# Lattice parameter a, density of states near the Fermi level and density of crystals of space group P3m1 that contain antimony

For 7 crystals of space group P3m1 that contain antimony, the lattice parameter a, density of states near the Fermi level and density were calculated with r2SCAN+SOC. The calculations were run in the unnamed plane-wave code, and the results are collected in the table below.

```json
[
  {"crystal": "InAu2PdSb", "a (Å)": 4.12, "DOS within 0.2 eV of the Fermi level (states/eV per atom)": 0.41, "density (g/cm³)": 11.35},
  {"crystal": "InAgAu2Sb", "a (Å)": 4.31, "DOS within 0.2 eV of the Fermi level (states/eV per atom)": 0.37, "density (g/cm³)": 10.96},
  {"crystal": "InAu2SnSb", "a (Å)": 4.46, "DOS within 0.2 eV of the Fermi level (states/eV per atom)": 0.43, "density (g/cm³)": 10.25},
  {"crystal": "InBSb2", "a (Å)": 4.11, "DOS within 0.2 eV of the Fermi level (states/eV per atom)": 0.19, "density (g/cm³)": 5.89},
  {"crystal": "AlInSbN", "a (Å)": 3.91, "DOS within 0.2 eV of the Fermi level (states/eV per atom)": 0.16, "density (g/cm³)": 5.34},
  {"crystal": "Ga3SbAsP", "a (Å)": 4.07, "DOS within 0.2 eV of the Fermi level (states/eV per atom)": 0.01, "density (g/cm³)": 5.07},
  {"crystal": "AlSb3PN3", "a (Å)": 3.33, "DOS within 0.2 eV of the Fermi level (states/eV per atom)": 0.13, "density (g/cm³)": 4.61}
]
```

The density ranges from 4.61 g/cm³ for AlSb3PN3 to 11.35 g/cm³ for InAu2PdSb. The table shows a tendency for the density to grow as the density of states near the Fermi level grows. The tendency does not hold for InAu2SnSb and InAu2PdSb: InAu2SnSb has the higher density of states near the Fermi level, 0.43 states/eV per atom against 0.41 states/eV per atom, but a lower density, 10.25 g/cm³ against 11.35 g/cm³. The mean density is 10.85 g/cm³ for the 3 crystals that contain gold. It is 5.23 g/cm³ for all other crystals in the table.